### Volume per atom, formation energy and density of crystals of four elements

Here are calculated values for 12 crystals of four elements, covering volume per atom, formation energy and density, obtained with r2SCAN using the unnamed code.

| crystal | volume per atom (Å³) | formation energy (eV/atom) | density (g/cm³) |
|---|---|---|---|
| BaSrZr2O6 (Pmm2) | 14.57 | -3.57 | 5.737 |
| BaSr2Fe3O9 (P-3m1) | 11.57 | -2.25 | 5.971 |
| ScAlBi2O6 (P4/mmm) | 11.90 | -2.17 | 8.174 |
| ZrNb2CN2 (P3m1) | 11.38 | -1.20 | 7.709 |
| AlGa2AsP2 (P3m1) | 21.16 | -0.57 | 3.967 |
| Li5MoP2N (P4/mmm) | 12.61 | -0.52 | 3.022 |
| TiNbSiGe (Cmm2) | 15.80 | -0.40 | 6.345 |
| AlGa3In2P6 (Cm) | 22.24 | -0.32 | 4.054 |
| Th3Co3SnPb2 (Amm2) | 21.69 | -0.31 | 11.962 |
| In6Sb3As2P (P31m) | 31.30 | -0.27 | 5.460 |
| B5SbAsP3 (R3m) | 13.32 | -0.14 | 4.285 |
| Si2Ge4SnPb (I-4) | 25.21 | 0.10 | 5.538 |

In6Sb3As2P has the largest volume per atom in the table at 31.30 Å³, while ZrNb2CN2 has the smallest at 11.38 Å³. As a rough rule in this table, the volume per atom is larger for crystals whose formation energy is higher, although not every pair follows it. The trend breaks for ZrNb2CN2 relative to BaSrZr2O6, where a higher formation energy (-1.20 eV/atom rather than -3.57 eV/atom) comes with a volume per atom that is smaller, namely 11.38 Å³ rather than 14.57 Å³. The mean volume per atom is 12.68 Å³ over the 3 crystals that contain oxygen and 19.41 Å³ over the others.